**Table of volume per atom, Debye temperature and elastic constant C13, crystals of three elements**

The table lists the volume per atom, Debye temperature and elastic constant C13 of 15 crystals of three elements. All values were calculated with MACE-MPA-0 in MACE 0.3.16.

\begin{tabular}{lrrrr}
\hline
crystal & structure & volume per atom (Å³) & elastic Debye temperature (K) & C13 (GPa) \\
\hline
Y2Te2S & P-6m2 & 34.8 & 193 & 10.2 \\
CaHfO2 & R3m & 16.8 & 225 & 19.8 \\
MgAl2Ga & I-4m2 & 17.9 & 304 & 44.2 \\
HfTa2N3 & P-3m1 & 11.2 & 316 & 259.5 \\
LaAl3Ag2 & P6/mmm & 20.0 & 329 & 57.3 \\
Ga2Fe3Mo3 & R-3m & 13.6 & 340 & 129.0 \\
Cu4GeP10 & R3m & 17.3 & 362 & 35.7 \\
AlW4C3 & P6\_3/mmc & 11.7 & 402 & 213.5 \\
ZrTaSi2 & R-3m & 17.9 & 402 & 102.8 \\
HfWN2 & P-3m1 & 11.0 & 407 & 206.7 \\
TiGaCo2 & P4/mmm & 12.4 & 441 & 156.6 \\
HfGeO4 & I4\_1/amd & 11.9 & 473 & 137.8 \\
TiNiSi & P-62m & 13.2 & 522 & 144.4 \\
NbMnP2 & P-3m1 & 14.2 & 530 & 111.5 \\
TiMo3N4 & P-6m2 & 9.9 & 720 & 220.0 \\
\hline
\end{tabular}

In most cases, where the volume per atom is larger, the elastic constant C13 is lower. Compare LaAl3Ag2 and CaHfO2. LaAl3Ag2 has the larger volume per atom, 20.0 Å³ against 16.8 Å³. Its elastic constant C13, 57.3 GPa, is still higher than the 19.8 GPa of CaHfO2. Split the table by whether the crystals contain nitrogen. The 3 that do have a mean elastic constant C13 of 228.7 GPa. The others have 96.9 GPa.